Mean nearest-neighbour distance and minimum direct gap computed for sheets that contain hafnium

For 9 sheets that contain hafnium, the mean nearest-neighbour distance and minimum direct gap were calculated at the PBEsol level using VASP 6.6.1. The results are collected in the following table.

| crystal | mean nearest-neighbour distance (Å) | minimum direct gap (eV) |
|---|---|---|
| Hf4TiSe10 | 2.616 | 0.2 |
| HfTeS | 2.635 | 0.6 |
| Hf4SnSe10 | 2.643 | 0.6 |
| ZrHfSn2Se8 | 2.675 | 0.9 |
| ZrHfP2Cl2 | 2.546 | 2.0 |
| ZrHf4SnS12 | 2.530 | 0.7 |
| Hf2GeSnO6 | 2.044 | 3.5 |
| HfTiSe2S2 | 2.488 | 0.7 |
| HfBr2 | 2.719 | 0.8 |

Plotting the minimum direct gap against the mean nearest-neighbour distance for these entries gives no recognizable trend. The mean nearest-neighbour distance ranges from 2.044 Å for Hf2GeSnO6 to 2.719 Å for HfBr2.